Point defects in crystals that contain oxygen: maximum atomic spin moment and maximum gap near the Fermi level

The following table gives the maximum atomic spin moment and maximum gap near the Fermi level for 20 point defects in crystals that contain oxygen. Every entry is the result of an AM05 calculation performed with SIESTA. The atomic positions and cell shapes are those obtained by an earlier relaxation with PBEsol.

\begin{tabular}{lrrrr}
\hline
crystal & crystal structure & defect & max. spin moment of an atom (μB) & max. gap near the Fermi level (eV) \\
\hline
NaLiNb2O6 & R3 & Na vacancy, cell of 39 atoms & 0.070 & 2.870 \\
AlGaO3 & – & Zn-doped, sheet, cell of 35 atoms & 0.139 & 2.289 \\
AlGaCu2O4 & P-3m1 & Ga vacancy, cell of 31 atoms & 0.277 & 1.518 \\
LaYTa2O8 & C2 & Ta vacancy (site 2 of 2), cell of 23 atoms & 0.383 & 2.954 \\
MgZn2CdO4 & Pm & P-doped, cell of 32 atoms & 0.391 & 0.314 \\
Ga2CdO4 & spinel & Ga vacancy, cell of 27 atoms & 0.411 & 1.435 \\
AlGa3O6 & R3 & Ga vacancy (site 3 of 3), cell of 39 atoms & 0.451 & 3.089 \\
SrTiO3 & P4/mmm & 16.7\% N, +1\% biaxial strain in the (001) plane & 0.555 & 0.720 \\
YNbSi2O8 & I-4 & P-doped, cell of 24 atoms & 0.593 & 1.369 \\
BaTiO3 & R3m & V-doped, cell of 35 atoms & 0.645 & 1.693 \\
GeSnO4 & Cmmm & F interstitial, cell of 25 atoms & 0.666 & 0.902 \\
SiGeO4 & Cmmm & 6.25\% N, +2\% biaxial strain in the (001) plane & 0.779 & 1.569 \\
Li4GeO4 & Cmcm & Ge vacancy, cell of 35 atoms & 0.913 & 3.505 \\
Li2TaNbO6 & R3 & Nb vacancy, cell of 39 atoms & 0.943 & 2.968 \\
NaNbO3 & R-3 & Nb vacancy, cell of 39 atoms & 0.993 & 2.899 \\
HfSiO4 & F-43m & Si vacancy, cell of 23 atoms & 1.146 & 3.441 \\
V2ZnO6 & C2 & V-on-Zn antisite, cell of 36 atoms & 1.475 & 1.834 \\
CuCrO2 & C2/m & In-doped, cell of 32 atoms & 2.625 & 1.224 \\
FeH2SO5 & C2/c & O vacancy (next to 2 H), cell of 35 atoms & 3.611 & 1.047 \\
MnCr2O4 & spinel & O vacancy (site 2 of 2), cell of 27 atoms & 4.413 & 0.469 \\
\hline
\end{tabular}

The largest maximum gap near the Fermi level in the table belongs to the Ge vacancy in Li4GeO4 and the smallest to P-doped MgZn2CdO4. I can see no clear relation between maximum atomic spin moment and maximum gap near the Fermi level in this table. The 3 crystals that contain lithium have a mean maximum gap near the Fermi level of 3.114 eV, the others one of 1.692 eV.